## Table of mean nearest-neighbour distance, band gap and density for crystals that contain hafnium

Below are 13 crystals that contain hafnium. For each, the table gives mean nearest-neighbour distance, band gap and density as calculated with MS2 in GPAW. Whether each crystal can be made is not shown by calculations like these. Some may exist only on paper.

```
crystal,structure,mean nearest-neighbour distance (Å),band gap (eV),density (g/cm³)
HfRu,CsCl type,2.7830,0.00,13.988
HfB2,P6/mmm,2.0331,0.00,11.358
HfNiSn,half-Heusler,2.6128,0.40,10.760
Hf3N4,Fd-3m,2.1082,1.06,10.685
HfC,zinc blende,2.1717,0.37,10.030
HfGeO4,P-4m2,1.9473,1.29,8.336
HfO2,I4_1/amd,2.0611,4.65,8.327
SrHfO3,cubic perovskite,2.2302,4.02,7.462
HfTa4NbC4,C2/m,2.1859,0.00,13.476
Zr2HfCo6Si6,C2/m,2.3526,0.00,7.417
BaSrHf2O6,Fm-3m,2.2461,3.91,7.884
HfC,P6_3mc,2.1759,0.00,11.043
HfC,NiAs type,2.3571,0.00,12.126
```

- For density, the top value is 13.988 g/cm³, for HfRu. The bottom value is 7.417 g/cm³, for Zr2HfCo6Si6.
- The density mostly runs against the band gap. A larger band gap tends to mean a lower density.
- An example that breaks the trend is Hf3N4, whose band gap of 1.06 eV is larger than the 0.00 eV of Zr2HfCo6Si6, but whose density of 10.685 g/cm³ is higher than the 7.417 g/cm³ of Zr2HfCo6Si6.
- The 4 crystals that contain oxygen have a mean density of 8.002 g/cm³. The others have a mean density of 11.209 g/cm³.